# How crystals of four elements compare in bulk modulus and elastic constant C13

What follows are the calculated bulk modulus and elastic constant C13 of 17 crystals of four elements. The method was SevenNet-l3i5, and the program was SevenNet 0.13.0.

| crystal | bulk modulus (GPa) | C13 (GPa) |
|---|---|---|
| CoNiPtRu3 (P4mm) | 232.7 | 197.8 |
| ZrNbSi2O8 (I-4m2) | 207.7 | 151.1 |
| Li2TaPO6 (P4/m) | 168.7 | 55.1 |
| Co2NiMoSi8 (R3m) | 166.2 | 140.2 |
| TaRuPb2O6 (P4/mmm) | 165.5 | 102.6 |
| Sr2NbAlO6 (P4/mmm) | 161.6 | 97.8 |
| Al4CoNi2Pt (I4/mmm) | 160.3 | 152.0 |
| YScIn2N4 (I4/mmm) | 159.7 | 100.5 |
| Zr2SnPbO6 (P4/mmm) | 152.8 | 82.6 |
| Ba3TiSn2O9 (P-3m1) | 147.3 | 82.2 |
| BaTaPO2 (P4/mmm) | 143.0 | 50.4 |
| CoNi2SO6 (R3) | 110.4 | 44.4 |
| SrMnTeO6 (P312) | 88.1 | 45.7 |
| Al3AsPN (P3m1) | 81.0 | 56.4 |
| AlCdSbSe (R3m) | 42.7 | 28.1 |
| KNa2AsO4 (I-42m) | 40.3 | 32.7 |
| NaLiAl2S4 (P3m1) | 35.4 | 17.5 |

At the top of the bulk modulus scale sits CoNiPtRu3, with 232.7 GPa. At the bottom sits NaLiAl2S4, with 35.4 GPa. In most cases, the crystals with the higher elastic constant C13 also show the higher bulk modulus. YScIn2N4 and Li2TaPO6 go against this tendency. YScIn2N4 has the higher elastic constant C13, 100.5 GPa against 55.1 GPa. Yet its bulk modulus is lower, 159.7 GPa against 168.7 GPa. Computing a crystal's properties does not show that it can be made. Several of these crystals exist only on paper.